### Films with (110) faces, surface energy, work function and mean nearest-neighbour distance from calculation

Listed are 12 films with (110) faces with their surface energy, work function and mean nearest-neighbour distance, as calculated with r2SCAN+rVV10 in the unnamed plane-wave code.

```
crystal          crystal structure    film  surface energy (J/m²)  work function (eV)  mean nearest-neighbour distance (Å)
PbSe(110)                rock salt   6.6 Å                  0.726                4.40                               2.9989
MgSc(110)                CsCl type   7.6 Å                  1.280                3.99                               3.0586
NiCu2(110)                fluorite   5.6 Å                  1.729                4.91                               2.3023
Cu(110)                        fcc   6.3 Å                  2.110                4.42                               2.4441
HfTiSi2Ge2(110)               F222  10.7 Å                  2.158                4.13                               2.5535
NiSi(110)                     Pnma   8.4 Å                  2.350                4.73                               2.2071
HfO2(110)                 P4_2/mnm   3.5 Å                  2.454                5.95                               2.0411
Ta2Ni3(110)                 P4/nmm   4.4 Å                  2.606                4.69                               2.4087
HfNiGe(110)           half-Heusler   6.1 Å                  2.618                4.28                               2.4404
BeNi(110)                CsCl type   9.1 Å                  2.805                5.27                               2.2146
Ta3WMo2(110)                P4/mmm   9.0 Å                  3.271                4.83                               2.7273
TiFe2Si(110)               Heusler   9.9 Å                  3.341                4.49                               2.3983
```

A larger mean nearest-neighbour distance tends to go with a smaller work function. Although the mean nearest-neighbour distance of Ta3WMo2(110) is larger than that of HfNiGe(110) (2.7273 Å against 2.4404 Å), its work function is larger (4.83 eV against 4.28 eV). Of the crystals listed, HfO2(110) has the largest work function (5.95 eV) and MgSc(110) the smallest work function (3.99 eV).